**Table of minimum direct gaps for crystals that contain sulfur**

The table lists the minimum direct gaps of 6 crystals that contain sulfur, calculated with r2SCAN in VASP. All structures had been relaxed with PBE+D3(BJ) prior to the calculations reported here. The column for mean atomic mass reflects only the formula of each crystal, not any calculated property.

| crystal | mean atomic mass (u) | minimum direct gap (eV) |
|---|---|---|
| Al4Se3S (P3m1) | 47.11 | 2.72 |
| MoS2 (P6_3/mmc) | 53.36 | 1.82 |
| WMoS4 (Pmmn) | 68.01 | 1.58 |
| Mo2TeS3 (P3m1) | 69.28 | 1.03 |
| CuBiSCl2 (Cmcm) | 75.10 | 0.85 |
| Sb4Te3S3 (R3m) | 96.60 | 0.27 |

Ordered by minimum direct gap, the crystals stand in exactly the reverse sequence of their order by mean atomic mass. Al4Se3S shows the largest minimum direct gap in the table (2.72 eV), while Sb4Te3S3 shows the smallest minimum direct gap (0.27 eV).